Calculated lattice parameter c and net spin moment per atom of crystals of space group P6_3mc that contain copper

Calculations with PBE in VASP 6.6.1 gave the lattice parameter c and net spin moment per atom of 9 crystals of space group P6_3mc that contain copper. The table shows the results. Unlike the other columns, the mean atomic mass is not computed. It is fixed by the formula.

| crystal | mean atomic mass (u) | c (Å) | net moment per atom (μB) |
|---|---|---|---|
| Sr3Cd4Co3Cu5 | 80.5 | 7.845 | 0.216 |
| GdCuSn | 113.2 | 7.395 | 2.349 |
| Mg2NiCu | 42.7 | 7.616 | 0.000 |
| MnInCu4 | 70.7 | 7.980 | 0.726 |
| Ca3Ni3Cu5Sn4 | 72.6 | 7.574 | 0.000 |
| NiCu4Sn | 71.9 | 7.736 | 0.000 |
| VInCu4 | 70.0 | 8.018 | 0.428 |
| Ca3NiCu7Sn4 | 73.2 | 7.681 | 0.000 |
| MnZnCu4 | 62.4 | 7.806 | 0.637 |

There is no clear trend between the lattice parameter c and the net spin moment per atom among these crystals. Crystals that contain nickel number 4. On average their net spin moment per atom is 0.000 μB, against 0.871 μB for the others.